This table gives the volume per atom and density for 13 crystals that contain lead. The values come from calculations with PBE, done in VASP. The mean atomic mass depends only on the formula, not on the calculations.

| crystal | structure | volume per atom (Å³) | density (g/cm³) | mean atomic mass (u) |
|---|---|---|---|---|
| Pb4H | Pm-3m | 26.4 | 10.44 | 166.0 |
| Pb2P | Pmn2_1 | 28.4 | 8.69 | 148.5 |
| PbTe3 | P6_3/mmc | 30.7 | 7.97 | 147.5 |
| PbSe | I4mm | 30.1 | 7.88 | 143.1 |
| CuPb | WC type | 22.4 | 10.04 | 135.4 |
| Pb3O2 | R-3m | 20.7 | 10.50 | 130.7 |
| PbS | CsCl type | 24.4 | 8.15 | 119.6 |
| Ta2PbO3 | P-6m2 | 24.2 | 7.06 | 102.8 |
| SnPb3O4 | P4mm | 21.6 | 7.74 | 100.5 |
| Sn2PbS3 | P1 | 27.1 | 5.52 | 90.1 |
| SnPbO2 | Pm | 20.4 | 7.28 | 89.5 |
| Sn2PbO3 | P4/nmm | 19.9 | 6.85 | 82.1 |
| PbP3 | Cu3Au type | 19.8 | 6.31 | 75.0 |

The density ranges from 5.52 g/cm³ for Sn2PbS3 to 10.50 g/cm³ for Pb3O2. Crystals with a higher density mostly have a higher mean atomic mass as well. There are exceptions.

Pb3O2 and Pb2P go against this tendency. The density of Pb3O2 is higher, 10.50 g/cm³ against 8.69 g/cm³. Yet its mean atomic mass is lower, 130.7 u against 148.5 u. Density is mean atomic mass divided by volume per atom. The atoms of Pb2P are heavier than those of Pb3O2. But the volume per atom is 28.4 Å³ against 20.7 Å³. This is why Pb2P is less dense. Likewise, CuPb has a higher density than PbTe3 (10.04 g/cm³ and 7.97 g/cm³). Its mean atomic mass does not follow. It is lower, with 135.4 u for CuPb and 147.5 u for PbTe3. The atoms of PbTe3 occupy more space than those of CuPb, at 30.7 Å³ against 22.4 Å³ per atom. This outweighs their greater mass. So PbTe3 is the less dense crystal. PbSe and SnPb3O4 are close in density (7.88 g/cm³, 7.74 g/cm³). They differ clearly in mean atomic mass (143.1 u, 100.5 u). If only the 4 crystals that contain tin are counted, the mean density is 6.85 g/cm³. The other crystals give a mean of 8.56 g/cm³. With PBE, volumes tend to be slightly larger than measured, and densities slightly lower.